This table covers 14 crystals that contain titanium. The columns give elastic constant C33 and elastic constant C11, calculated with PBEsol in VASP.

| crystal | structure | C33 (GPa) | C11 (GPa) |
|---|---|---|---|
| TiN | WC type | 757.7 | 519.4 |
| TiAlIrRu | P4mm | 428.2 | 320.9 |
| Ti2TaRu3 | P4/mmm | 389.7 | 395.1 |
| Ti2MnCo | P4/mmm | 366.1 | 362.6 |
| TiS | WC type | 353.5 | 249.0 |
| TiW2 | I4/mmm | 342.9 | 358.0 |
| TiAlCoRh | P4mm | 311.2 | 258.1 |
| Mg3TiB8 | P6/mmm | 301.6 | 482.3 |
| Ti2Co2NiSi4 | P3m1 | 254.3 | 244.2 |
| TiAl4Cu | I4/mmm | 186.3 | 99.8 |
| YTiSn | P4/nmm | 160.3 | 110.9 |
| Sr2Ti2P2OF2 | I4/mmm | 103.5 | 197.0 |
| RbTiPBr2 | P-6m2 | 83.8 | 51.3 |
| CsTiTlH6 | P3m1 | 18.0 | 41.1 |

The elastic constant C33 is highest for TiN (757.7 GPa) and lowest for CsTiTlH6 (18.0 GPa). A higher elastic constant C11 mostly goes with a higher elastic constant C33. Mg3TiB8 does not follow this. Its elastic constant C11 is higher than that of TiAlIrRu, 482.3 GPa against 320.9 GPa. Yet its elastic constant C33 is lower: 301.6 GPa against 428.2 GPa.